# Formation energy, volume per atom and bulk modulus across crystals that contain carbon

The table lists the formation energy, volume per atom and bulk modulus of 10 crystals that contain carbon, calculated with SevenNet-0 in SevenNet 0.13.0.

| crystal | formation energy (eV/atom) | volume per atom (Å³) | bulk modulus (GPa) |
|---|---|---|---|
| HfTaC (R3m) | −0.68 | 15.125 | 207 |
| NbSi6C7 (R3m) | −0.22 | 10.982 | 205 |
| Mg6Cd2CN (P4/mmm) | −0.10 | 17.513 | 67 |
| ZrHf2CN2 (I4mm) | −1.54 | 12.184 | 239 |
| TaNb3V2C6 (C2/m) | −0.48 | 10.646 | 296 |
| HfTaVC2 (R3m) | −0.62 | 12.800 | 238 |
| Si15C (Amm2) | 0.10 | 18.939 | 87 |
| TaVC (P3m1) | −0.52 | 12.853 | 200 |
| ZrHfAl4C5 (R3m) | −0.44 | 12.049 | 170 |
| TaNb3C4 (Pm-3m) | −0.56 | 11.383 | 303 |

A higher formation energy tends to go with a lower bulk modulus. TaNb3V2C6 and HfTaC go against this tendency: TaNb3V2C6 has the higher formation energy (−0.48 eV/atom against −0.68 eV/atom), yet its bulk modulus is higher (296 GPa against 207 GPa).

The bulk modulus ranges from 67 GPa for Mg6Cd2CN to 303 GPa for TaNb3C4. Crystals that contain niobium (3 of them) reach a mean bulk modulus of 268 GPa, against 173 GPa for the rest.